The table lists the elastic constant C44 and transverse speed of sound of 14 crystals with the fluorite structure, as calculated with PBE in SIESTA.

```
crystal	C44 (GPa)	transverse speed of sound (km/s)
BaI2	4.5	1.26
AuBi2	5.2	0.88
BaBr2	6.0	1.44
CuSn2	8.6	1.44
BaCl2	10.2	1.89
SnF2	12.2	1.74
PbF2	16.9	1.59
BaF2	27.1	2.37
LaH2	48.9	2.59
NiSi2	66.6	3.18
ZrO2	68.1	4.25
LuH2	78.9	2.57
CoSi2	84.1	3.66
HfO2	88.8	3.52
```

For HfO2 an elastic constant C44 of 88.8 GPa was obtained, the highest in the set, and for BaI2 one of 4.5 GPa, the lowest. A tendency is seen for the elastic constant C44 to rise with the transverse speed of sound: a higher transverse speed of sound mostly goes with a higher elastic constant C44. This tendency is not followed by BaCl2 and PbF2. Although BaCl2 has the higher transverse speed of sound (1.89 km/s, compared with 1.59 km/s for PbF2), its elastic constant C44 of 10.2 GPa is lower than the 16.9 GPa of PbF2.